The effective electron mass, Poisson's ratio, elastic constant C33 and Young's modulus shown here for 11 crystals of space group P3m1 were not measured but calculated, with PBEsol as implemented in GPAW.

```
crystal	electron mass (mₑ)	Poisson's ratio	C33 (GPa)	Young's modulus (GPa)
Zn3Cd3Se5S	0.08	0.346	109.8	54.52
Zn3Te2Se	0.09	0.295	99.6	65.68
MgZnCdSe3	0.10	0.350	91.2	48.58
MgZn2BeTe4	0.13	0.310	100.5	54.42
MgZn2HgS4	0.15	0.353	125.4	59.12
CaMgTe2	0.21	0.426	43.6	13.27
SrAlGeH	0.22	0.186	60.4	99.22
AlGeP	0.34	0.257	160.5	116.79
Al2CS	0.37	0.246	170.8	147.31
LaLuO3	1.11	0.394	154.0	86.34
CsTiTlBr6	1.83	0.339	13.8	9.88
```

The largest effective electron mass in the table was found for CsTiTlBr6 (1.83 mₑ), the smallest for Zn3Cd3Se5S (0.08 mₑ). The Young's modulus did not follow the effective electron mass in any recognizable way among these crystals. Separating the 5 crystals that contain zinc from the others gave a mean effective electron mass of 0.11 mₑ for the former and 0.68 mₑ for the latter.